Calculated electronic permittivity, effective electron mass and minimum direct gap of crystals that contain yttrium

Listed here are electronic permittivity, effective electron mass and minimum direct gap for 6 crystals that contain yttrium. They were obtained from calculations with the unnamed code at the r2SCAN+D3(BJ) level. The crystal structures had been relaxed with r2SCAN before these calculations. The mean atomic mass requires no calculation beyond the formula of each crystal.

| crystal | structure | mean atomic mass (u) | electronic relative permittivity | electron mass (mₑ) | minimum direct gap (eV) |
|---|---|---|---|---|---|
| YAl2InO6 | Cm | 35.4 | 3.70 | 0.3 | 3.5 |
| LuYAl2O6 | Imm2 | 41.4 | 3.91 | 0.8 | 5.1 |
| YScO3 | Cm | 36.4 | 4.05 | 2.5 | 4.4 |
| LaYAl2O6 | Imm2 | 37.8 | 4.15 | 0.8 | 4.7 |
| Y2ScAg3O6 | C2/m | 53.5 | 4.86 | 0.6 | 2.8 |
| Y2CdS4 | spinel | 59.8 | 5.52 | 0.3 | 1.6 |

There is a tendency for the effective electron mass to be larger in crystals whose minimum direct gap is larger, with some exceptions. LuYAl2O6 and YScO3 do not follow this tendency. LuYAl2O6 has the larger minimum direct gap (5.1 eV against 4.4 eV), but its effective electron mass (0.8 mₑ) is smaller than that of YScO3 (2.5 mₑ).